# Crystals of space group C2/m, with calculated maximum atomic spin moment and Fermi velocity

For 9 crystals of space group C2/m, the maximum atomic spin moment and Fermi velocity given here were computed at the PBE level using VASP 6.6.1. The crystal structures used here had previously been relaxed with PBEsol.

```
crystal  max. spin moment of an atom (μB)  mean Fermi velocity (×10⁵ m/s)
CoRhIr2                             1.522                            3.98
CoNi2Rh                             1.657                            2.92
CoCuAu2                             1.740                            2.73
CoPd2Rh                             2.007                            2.98
Al2CoRh                             0.663                            3.73
LiNiO2                              0.717                            1.45
FeNi                                2.520                            2.73
CoAu2Rh                             1.888                            2.80
CoPt2Rh                             1.957                            3.04
```

Of all entries, FeNi shows the largest maximum atomic spin moment (2.520 μB). At the other end stands Al2CoRh, with 0.663 μB. No clear relation between the maximum atomic spin moment and the Fermi velocity is apparent in this table. Replacing one element by the next one down its group does not change the maximum atomic spin moment in a single direction: CoNi2Rh 1.657 μB, CoPd2Rh 2.007 μB, CoPt2Rh 1.957 μB.